Defect formation energy and outward shift of the neighbours of point defects in crystals that contain silicon

Here are 18 point defects in crystals that contain silicon together with their defect formation energy and outward shift of the neighbours. These values are calculated, not measured: the method is MACE-MPA-0+D3(BJ), and the program is MACE.

\begin{tabular}{lrrrr}
\hline
crystal & crystal structure & defect & defect formation energy (eV) & mean outward shift of neighbours (Å) \\
\hline
SiGe3O8 & C2 & Si-on-Ge antisite (site 1 of 2), cell of 24 atoms & -3.432 & -0.124 \\
LaScSi2O7 & C2 & O vacancy (site 2 of 4), cell of 32 atoms & 6.463 & -0.293 \\
WSi2 & P6\_222 & Si vacancy, cell of 26 atoms & 1.006 & -0.037 \\
Si2GeO6 & C2 & O vacancy (site 2 of 3), cell of 35 atoms & 5.994 & -0.272 \\
TiPtSi & Pnma & Ti-on-Pt antisite, cell of 24 atoms & 1.134 & -0.004 \\
SiC & P6\_3mc & Si vacancy (site 1 of 2), +1.2\% biaxial strain in the (0001) plane, cell of 31 atoms & 6.399 & 0.162 \\
SiS2 & Ibam & S-on-Si antisite, cell of 36 atoms & 1.770 & -0.034 \\
ZrHfSi2O8 & I-4m2 & Si vacancy (site 2 of 2), cell of 35 atoms & 14.760 & 0.029 \\
Si5GeN8 & I-4 & N vacancy (next to 3 Si), cell of 27 atoms & 4.665 & -0.056 \\
SiGe4SnN8 & R3m & N vacancy (next to 3 Ge and 1 Sn), cell of 27 atoms & 1.895 & -0.047 \\
Si3Ge3N8 & P-6 & Ge vacancy, cell of 41 atoms & 9.252 & -0.032 \\
HfSiSn2O8 & Cmm2 & O vacancy (site 4 of 4), cell of 23 atoms & 4.534 & 0.304 \\
SiGe5N8 & Pm & N vacancy (site 1 of 8), cell of 27 atoms & 2.854 & -0.101 \\
Ge2SiN4 & Cc & Ge-on-Si antisite, cell of 28 atoms & 2.307 & 0.095 \\
HfSiO4 & Cmmm & O vacancy (next to 1 Hf and 2 Si), cell of 23 atoms & 6.003 & 0.281 \\
SiGeO4 & P2\_1/c & O vacancy (next to 1 Ge and 2 Si), cell of 35 atoms & 5.684 & 0.066 \\
Si5SnC6 & P3m1 & C vacancy (site 1 of 6), cell of 47 atoms & 2.363 & -0.017 \\
SrCaSi & Pnma & Ca-on-Sr antisite, cell of 24 atoms & 0.020 & -0.022 \\
\hline
\end{tabular}

In this set of crystals, knowing the outward shift of the neighbours tells us little about the defect formation energy. The defect formation energy ranges from -3.432 eV for the Si-on-Ge antisite in SiGe3O8 up to 14.760 eV for the Si vacancy in ZrHfSi2O8. Splitting the table helps here. The 3 crystals that contain hafnium average 8.432 eV in defect formation energy, while the rest average 3.225 eV.

These are neutral defects, and the energies count atoms as exchanged with the pure elements.